Using CP2K with PBE+D3, we computed volume per atom and band gap for 16 crystals that contain selenium. The values follow.

```
crystal        structure  volume per atom (Å³)  band gap (eV)
ZnCdSe2             P3m1                  25.8           0.68
Zn2CdSe3            P3m1                  24.7           0.74
Sn2Se3S            P-3m1                  26.0           0.59
Cd7HgTe2Se6         Amm2                  30.5           0.21
Cd3SeS2               C2                  23.4           0.41
Zn3HgSe4            P3m1                  24.4           0.25
ZnSe         zinc blende                  22.9           1.24
NaBiSe2            Fd-3m                  26.9           1.38
BaAu2Se2          I4/mmm                  24.0           0.00
NaBiSe2             Imma                  26.5           0.00
HgPbSe2              R3m                  32.3           0.64
GaAuTeSe           P-6m2                  28.6           0.00
ZnCd5Se6           P-3m1                  22.5           0.00
Hg3TeSeS            P3m1                  30.2           0.00
Cd2SeS               R3m                  27.2           0.65
Sb2Se3              R-3m                  27.3           0.00
```

Sorting by the volume per atom gives no clear trend in the band gap. For the 3 entries that contain tellurium, the mean band gap comes to 0.07 eV, compared with 0.51 eV for the rest. The volume per atom of Cd2SeS (27.2 Å³) is close to that of Sb2Se3 (27.3 Å³), while the band gaps differ clearly (0.65 eV and 0.00 eV).